Values of minimum optical phonon frequency, elastic constant C12, elastic constant C11 and Poisson's ratio are given for 11 crystals of space group P3m1 that contain sulfur. They were obtained from MACE-MPA-0 calculations run in MACE 0.3.16.

```
crystal     min. optical phonon at Γ (cm⁻¹)  C12 (GPa)  C11 (GPa)  Poisson's ratio
ZrHfTiS6                               35.5         55      254.4            0.262
Al2CS                                 154.4         96      234.5            0.277
ZnSiCS                                110.5         65      168.4            0.307
Zn6TeSe2S3                             29.6         38       95.4            0.307
Zn6TeSe4S                              27.8         42       88.0            0.310
ZnHgS2                                 46.2         44       81.9            0.336
BeCd5Se3S3                             21.6         38       70.6            0.362
Hg6TeSe4S                              16.0         34       58.0            0.352
Cd6TeSe4S                              20.6         33       57.5            0.347
Cd4Te2SeS                              23.1         31       55.6            0.344
Ca2CdHgS4                              15.7         35       55.6            0.414
```

Of the crystals listed, Ca2CdHgS4 has the highest Poisson's ratio (0.414) and ZrHfTiS6 the lowest (0.262). Crystals with a higher Poisson's ratio tend to have a lower elastic constant C11. The trend does not hold for BeCd5Se3S3 relative to Cd4Te2SeS: Poisson's ratio 0.362 against 0.344, elastic constant C11 70.6 GPa against 55.6 GPa. The crystal with the higher Poisson's ratio thus has the higher elastic constant C11.